# Lattice parameter c and band gap in crystals of space group P1 that contain phosphorus, calculated values

The table lists lattice parameter c and band gap for 8 crystals of space group P1 that contain phosphorus. All values were calculated with LDA in SIESTA.

```
crystal	c (Å)	band gap (eV)
Ga6As3PN2	6.36	0.99
SbAsP2	5.79	0.00
AlGaIn2As2P2	8.14	0.60
Ta3Nb3P4N2	7.06	0.00
Ga6AsP3N2	6.27	1.48
Ta3Nb3P2N4	6.77	0.00
Nb4AsP3	6.68	0.00
Ga4In4As3P5	8.10	0.55
```

There is no clear link between lattice parameter c and band gap here. For lattice parameter c, the top value is 8.14 Å, for AlGaIn2As2P2. The bottom value is 5.79 Å, for SbAsP2.